The table lists the density of states near the Fermi level, density, minimum optical phonon frequency and maximum zone-centre phonon frequency without LO shift of 7 crystals that contain barium, calculated with PBEsol in GPAW.

```
crystal	structure	DOS within 0.2 eV of the Fermi level (states/eV per atom)	density (g/cm³)	min. optical phonon at Γ (cm⁻¹)	max. phonon at Γ, no LO shift (cm⁻¹)
BaIn3	Cu3Au type	0.603	6.8	38.7	122.62
BaPbO3	cubic perovskite	0.353	8.3	60.9	564.80
BaGa2H2	P-3m1	0.057	5.5	101.9	1395.98
BaSi2	P-3m1	0.377	4.3	142.9	415.75
Ba2TiNbO6	Fm-3m	0.215	6.5	125.3	715.78
BaCa3O	Pm-3m	0.670	3.1	-175.0	214.79
BaB2H2	P-3m1	0.060	4.8	206.7	2389.51
```

Of these crystals, BaCa3O has the highest density of states near the Fermi level, at 0.670 states/eV per atom, and BaGa2H2 the lowest density of states near the Fermi level, at 0.057 states/eV per atom. A higher density of states near the Fermi level tends to go with a lower maximum zone-centre phonon frequency without LO shift. BaCa3O and BaIn3 run against the tendency. BaCa3O has the higher density of states near the Fermi level, 0.670 states/eV per atom against 0.603 states/eV per atom, yet the higher maximum zone-centre phonon frequency without LO shift, 214.79 cm⁻¹ against 122.62 cm⁻¹.

Phonon frequencies listed as negative are imaginary. A structure with such a mode is not stable in the form given.